### Crystals that contain nitrogen: longitudinal speed of sound, Debye temperature and density

Below are the longitudinal speed of sound, Debye temperature and density of 7 crystals that contain nitrogen. We calculated them with MACE-MPA-0, using MACE 0.3.16.

```
crystal	structure	longitudinal speed of sound (km/s)	elastic Debye temperature (K)	density (g/cm³)
Ta2VCN2	Pm	5.15	366.9	11.5
Y3ScGaInN6	Cm	5.75	444.5	6.1
Zr2Hf4CN5	Cm	6.43	528.5	11.3
TaNbN2	C2	7.47	585.1	11.5
Ti2MoN3	P-3m1	7.70	616.7	6.6
WMo3N4	Fmm2	8.00	680.6	11.0
Zr3CN2	I4/mmm	8.25	695.1	7.0
```

Zr3CN2 has the highest Debye temperature in the table, at 695.1 K. Ta2VCN2 has the lowest Debye temperature, at 366.9 K. Rank the crystals by Debye temperature, then by longitudinal speed of sound. The two rankings match exactly.

Not all of these crystals are known to be makeable. Some exist only on paper, and these calculations do not settle the matter.